Table of volume per atom and density for crystals of three elements

I used UPET 0.3.1 with PET-OMat-S to calculate the volume per atom and density of 14 crystals of three elements. The table collects the results. The column with the mean atomic mass is taken from the formula, not from the calculations.

```
crystal	structure	volume per atom (Å³)	mean atomic mass (u)	density (g/cm³)
MgTi2O4	spinel	11.17	26.3	3.91
HfV3O8	Immm	10.92	38.3	5.82
CdHF	half-Heusler	13.00	44.1	5.64
Ti3WC4	R-3m	10.25	46.9	7.60
IrMoO5	Amm2	13.38	52.6	6.53
MnZnGe	P4/nmm	14.84	64.3	7.20
Ta2VSi6	C222	14.12	64.6	7.60
TiNbCu4	Amm2	13.78	65.8	7.93
Ta2NbN3	P6_3/mmc	10.99	82.8	12.52
InNi2Sb	Pmn2_1	16.96	88.5	8.66
Ru12WMo3	Pmm2	14.26	105.3	12.26
NaPt3B	P6/mmm	15.13	123.8	13.58
Bi2SbSe3	P-3m1	27.56	129.4	7.80
SnPb5Se6	P2/m	29.67	135.7	7.60
```

The volume per atom of SnPb5Se6, 29.67 Å³, is the largest in the table, and that of Ti3WC4, 10.25 Å³, is the smallest. As a rule, the mean atomic mass and the volume per atom rise together in this table, though not in every case. One deviation concerns Ti3WC4 and MgTi2O4: with 46.9 u against 26.3 u, Ti3WC4 has the higher mean atomic mass, yet its volume per atom, 10.25 Å³, is smaller than the 11.17 Å³ of MgTi2O4.